Table of densities of states near the Fermi level for crystals that contain tantalum

For 17 crystals that contain tantalum I calculated the densities of states near the Fermi level with BLYP, running the calculations in SIESTA 5.4.2. The results are in the table that follows. The geometries were fixed in advance by a relaxation with PBE, and these calculations used them as they were. The mean atomic mass is not a result of the calculations. It follows from the formula.

| crystal | structure | mean atomic mass (u) | DOS within 0.2 eV of the Fermi level (states/eV per atom) |
|---|---|---|---|
| Ta5W3 | Im-3m | 182.03 | 0.945 |
| Ta2W2Mo | I4mm | 165.11 | 0.524 |
| TaS | WC type | 106.50 | 0.604 |
| HfTaC2 | P4/mmm | 95.87 | 0.276 |
| Hf2TaNbC4 | C2/m | 84.86 | 0.306 |
| HfTaNb2C3 | R3m | 83.04 | 0.441 |
| TaWSi4 | C2/m | 79.52 | 0.245 |
| Ta2Nb2WC5 | Imm2 | 79.16 | 0.405 |
| TaNb2MoC3 | R3m | 71.25 | 0.231 |
| Ta2Nb2MoC5 | Imm2 | 70.37 | 0.439 |
| Ta2NbSi6 | C222 | 69.26 | 0.369 |
| Ta2Nb2VC5 | Imm2 | 65.87 | 0.419 |
| TaNb2VC3 | R3m | 64.82 | 0.479 |
| TiTaNb2C3 | R3m | 64.38 | 0.511 |
| TaVC2 | R-3m | 63.98 | 0.422 |
| CaLaTa2O6 | Fm-3m | 63.69 | 0.300 |
| TaVO4 | Cmmm | 49.31 | 0.504 |

If I sort the crystals by density of states near the Fermi level, the mean atomic masses show no clear pattern along the list. The density of states near the Fermi level ranges from 0.231 states/eV per atom for TaNb2MoC3 to 0.945 states/eV per atom for Ta5W3.